The table below lists the formation energy and density of states near the Fermi level of 7 crystals that contain molybdenum, all calculated with r2SCAN+D3(BJ)-ATM in the unnamed code.

```json
[
  {"crystal": "Pd4Mo (R-3m)", "formation energy (eV/atom)": -0.03, "DOS within 0.2 eV of the Fermi level (states/eV per atom)": 1.131},
  {"crystal": "CuIrMo2 (Pmm2)", "formation energy (eV/atom)": -0.05, "DOS within 0.2 eV of the Fermi level (states/eV per atom)": 0.658},
  {"crystal": "NbMoSe4 (Cm)", "formation energy (eV/atom)": -0.86, "DOS within 0.2 eV of the Fermi level (states/eV per atom)": 0.518},
  {"crystal": "ReMoS4 (Pm)", "formation energy (eV/atom)": -0.75, "DOS within 0.2 eV of the Fermi level (states/eV per atom)": 0.497},
  {"crystal": "TaWMo2N4 (Pmm2)", "formation energy (eV/atom)": -0.63, "DOS within 0.2 eV of the Fermi level (states/eV per atom)": 0.462},
  {"crystal": "TaMoTeS3 (P3m1)", "formation energy (eV/atom)": -0.96, "DOS within 0.2 eV of the Fermi level (states/eV per atom)": 0.418},
  {"crystal": "TaMoS4 (P-6m2)", "formation energy (eV/atom)": -1.15, "DOS within 0.2 eV of the Fermi level (states/eV per atom)": 0.372}
]
```

As a rule of thumb for this set, the higher the density of states near the Fermi level, the higher the formation energy, with some exceptions. An example that goes the other way: the density of states near the Fermi level of NbMoSe4 (0.518 states/eV per atom) is higher than that of TaWMo2N4 (0.462 states/eV per atom), and still NbMoSe4 has a lower formation energy, -0.86 eV/atom compared with -0.63 eV/atom.